We calculated the volume per atom, net spin moment per atom and band gap on the k-point mesh of 7 crystals of space group C2 with PBE+U, using VASP. The table shows the results. Zero stands for any gap under 0.1 eV. The mean atomic mass is not a calculated result. It follows directly from the formula.

```
crystal       volume per atom (Å³)  net moment per atom (μB)  mean atomic mass (u)  gap on the k-point mesh (eV)
Li5VSi2O8                    10.92                       0.1                  16.9                           2.5
NaMgCoF6                     12.18                       0.1                  24.5                           2.0
Ba3Co2Si4O14                 13.78                       0.3                  37.7                           1.5
RbNiGe3O8                    17.03                       0.0                  37.7                           2.1
Ba2SrV6O15                   12.59                       0.0                  37.8                           1.3
Sr4Cr6TeO16                  17.65                       0.0                  38.7                           1.2
Ni2Pb3O8                     13.14                       0.0                  66.7                           0.0
```

The mean atomic mass and the band gap on the k-point mesh tend to move in opposite directions in this table. A crystal with a higher mean atomic mass will most often have a smaller band gap on the k-point mesh. A few may break the pattern. The trend does not hold for every pair. Compare RbNiGe3O8 with NaMgCoF6. The mean atomic mass of RbNiGe3O8 is 37.7 u, that of NaMgCoF6 is 24.5 u. But the band gap on the k-point mesh of RbNiGe3O8 is larger, at 2.1 eV against 2.0 eV. Start with the extremes. Li5VSi2O8 has the largest band gap on the k-point mesh in the table, at 2.5 eV. Ni2Pb3O8 has the smallest, at 0.0 eV.